Calculations with PBEsol in Quantum ESPRESSO 7.5 were carried out for 7 crystals of three elements. The table lists the resulting c-axis phonon-limited electron mobility at 300 K, bulk modulus and Debye temperature. Mobilities combine HSE06 bands (VASP) with GGA electron–phonon couplings (Quantum ESPRESSO).

```
crystal          c-axis phonon-limited electron mobility at 300 K (cm²/(V s))  bulk modulus (GPa)  elastic Debye temperature (K)
MgCdS2 (P3m1)                                                           224.1                60.2                            257
AlInP2 (P3m1)                                                           159.1                75.8                            370
AlAgS2 (P3m1)                                                            41.5                88.0                            354
AlB2P3 (I-4m2)                                                          271.8               131.5                            786
YAlN2 (P3m1)                                                            271.3               138.2                            441
ScAl2N3 (P3m1)                                                           88.0               176.5                            629
TiSi2C3 (I-4m2)                                                           7.6               199.6                            724
```

The Debye temperature ranged from 257 K for MgCdS2 to 786 K for AlB2P3. A higher bulk modulus mostly went together with a higher Debye temperature. ScAl2N3 and AlB2P3 went against this trend. ScAl2N3 had the higher bulk modulus of the two (176.5 GPa against 131.5 GPa), yet its Debye temperature was lower: 629 K against 786 K.